We consider 9 films that contain cadmium. Their ionisation energy, electron affinity and minimum direct gap were computed in CP2K at the PBE level and are listed below. The structures used here come from an earlier relaxation with PBEsol.

```
crystal	crystal structure	film	ionisation energy (eV)	electron affinity (eV)	minimum direct gap (eV)
SrCd2As2(10-11)	P-3m1	10.2 Å	3.8	3.2	0.6
CdPbSe2(100)	Pmn2_1	4.0 Å	5.1	4.1	1.0
Cd5Te2SeS2(11-20)	R3m	6.5 Å	5.3	3.7	1.6
Cd4Te2SeS(010)	Cm	8.8 Å	5.5	4.0	1.5
MgZnCdO3(010)	Cm	10.0 Å	5.6	4.4	1.3
Zn4CdSe5(11-20)	R3m	4.0 Å	5.7	3.3	2.4
Cd5Se2S3(11-20)	R3m	8.4 Å	5.9	4.2	1.6
Zn3CdHgS5(11-20)	R3m	3.9 Å	6.0	3.7	2.3
CdAs2O6(11-20)	P-31m	7.3 Å	7.6	6.1	1.6
```

Crystals with a higher ionisation energy tend to have a larger minimum direct gap as well. The rule is not strict. Compare CdAs2O6(11-20) and Zn4CdSe5(11-20). The ionisation energy of CdAs2O6(11-20) is higher, at 7.6 eV against 5.7 eV. Yet its minimum direct gap is smaller: 1.6 eV against 2.4 eV. Another exception appears when MgZnCdO3(010) is compared with Cd5Te2SeS2(11-20). MgZnCdO3(010) has a higher ionisation energy (5.6 eV against 5.3 eV). Its minimum direct gap is still smaller (1.3 eV against 1.6 eV).